**Calculated electron affinity and minimum direct gap of films with (110) faces**

The table lists the electron affinity and minimum direct gap of 18 films with (110) faces, calculated with PBE in CP2K. Geometries were taken from a preceding r2SCAN relaxation.

| crystal | crystal structure | film | electron affinity (eV) | minimum direct gap (eV) |
|---|---|---|---|---|
| Rb2SiF6(110) | Fm-3m | 12.2 Å | 1.415 | 6.64 |
| LiF(110) | rock salt | 10.1 Å | 0.961 | 6.17 |
| Li2SiO3(110) | Cmc2_1 | 9.2 Å | 2.463 | 4.66 |
| SiO2(110) | I-42d | 5.3 Å | 3.069 | 4.51 |
| RbBr(110) | rock salt | 12.4 Å | 1.716 | 3.66 |
| Ba2YTaO6(110) | Fm-3m | 8.9 Å | 3.098 | 2.21 |
| LaSO(110) | Cmce | 8.0 Å | 1.723 | 2.00 |
| Rb2Se(110) | antifluorite | 11.5 Å | 1.742 | 1.62 |
| AlAs(110) | – | 14 Å, As at the surface | 4.423 | 1.42 |
| GaCuS2(110) | I-42d | 5.6 Å | 4.446 | 1.37 |
| Al7As5P2(110) | – | 14 Å, P at the surface | 4.569 | 1.36 |
| InAgS2(110) | I-42d | 8.4 Å | 4.536 | 1.30 |
| Si3Ge(110) | Cmcm | 12.7 Å, H-capped | 3.622 | 1.15 |
| InAgSe2(110) | I-42d | 10.7 Å | 4.611 | 1.03 |
| Al7Sb2As5(110) | – | 14 Å, Sb at the surface | 4.337 | 1.02 |
| ScNiSb(110) | half-Heusler | 4.3 Å | 3.397 | 0.49 |
| ZrCoBi(110) | half-Heusler | 4.4 Å | 3.727 | 0.48 |
| YAuSn(110) | half-Heusler | 4.7 Å | 3.480 | 0.41 |

In most cases the electron affinity is smaller where the minimum direct gap is larger. Compared with YAuSn(110), Al7As5P2(110) has a larger minimum direct gap (1.36 eV against 0.41 eV), while its electron affinity is larger (4.569 eV against 3.480 eV). For the subset of 4 crystals that contain silicon, the mean minimum direct gap is 4.24 eV. For the remaining crystals it is 1.75 eV. The minimum direct gap of Rb2SiF6(110), 6.64 eV, is the maximum of the set. The minimum, 0.41 eV, belongs to YAuSn(110).